Computed elastic constant C44, density, transverse speed of sound and longitudinal speed of sound for crystals of space group I4/mmm that contain silicon

The table lists the elastic constant C44, density, transverse speed of sound and longitudinal speed of sound of 12 crystals of space group I4/mmm that contain silicon, calculated with MACE-MPA-0 in MACE.

```
crystal      C44 (GPa)  density (g/cm³)  transverse speed of sound (km/s)  longitudinal speed of sound (km/s)
MoSi2           154.28            6.204                               5.3                                8.80
WSi2            185.88            9.833                               4.5                                7.68
TaW3Si8         174.60            9.691                               4.4                                7.43
NbSi2           119.49            5.606                               4.2                                7.33
Co3Ni2Si10       98.26            4.859                               3.7                                7.60
Fe2Co6NiSi3     142.70            7.683                               3.1                                6.55
ThCo2Si2         89.70            8.638                               3.1                                5.47
SrMnSi2          32.64            3.975                               2.7                                5.11
Ni2IrSi6         54.01            6.229                               2.7                                6.12
Ni2PdSi6         24.84            5.009                               2.4                                6.13
Ni2PtSi6         27.64            6.137                               2.3                                5.58
TaNi2Si2         71.45            9.242                               2.2                                4.96
```

- Of the crystals listed, WSi2 has the highest elastic constant C44, at 185.88 GPa, and Ni2PdSi6 the lowest elastic constant C44, at 24.84 GPa.
- As a tendency, crystals whose elastic constant C44 is higher also have a higher transverse speed of sound.
- An exception is TaNi2Si2: its elastic constant C44 is higher than that of SrMnSi2 (71.45 GPa against 32.64 GPa), yet its transverse speed of sound is lower (2.2 km/s against 2.7 km/s).
- A mean elastic constant C44 of 69.82 GPa holds for the 6 crystals that contain nickel, and one of 126.10 GPa for the others.